For 13 crystals that contain zirconium, the table lists mean nearest-neighbour distance and density. These are calculated values, obtained with MACE-MPA-0 in MACE 0.3.16. I worked out the mean atomic mass from each formula, so it isn't a product of the calculations.

```
crystal     structure  mean nearest-neighbour distance (Å)  mean atomic mass (u)  density (g/cm³)
Zr2HfGeO8        C222                                2.005                  46.8            5.660
ZrHf2GeS8         R3m                                2.560                  64.8            5.565
ZrCu               Cm                                2.669                  77.4            7.225
ZrHfNbVO8         I-4                                1.994                  45.1            6.692
Zr2Ir          I4/mcm                                2.828                 124.9           10.151
Ba3ZrHf2O9       Cmmm                                2.274                  66.9            7.385
Zr4WSi5          R-3m                                2.633                  68.9            6.126
Zr2HfGeO8       P-4m2                                2.017                  46.8            6.841
ZrTa4C5          R-3m                                2.243                  87.5           12.654
Zr2NiP         P2_1/m                                2.502                  68.0            6.796
Zr3NbO8          Pmm2                                2.064                  41.2            5.956
Sr2ZrRuO6        C2/m                                2.133                  46.4            5.710
ZrAl             R-3m                                3.011                  59.1            4.946
```

In most cases a larger mean nearest-neighbour distance goes with a higher mean atomic mass, although there are exceptions. ZrAl goes against this: its mean nearest-neighbour distance is larger than that of ZrTa4C5 (3.011 Å against 2.243 Å), yet its mean atomic mass is lower (59.1 u against 87.5 u).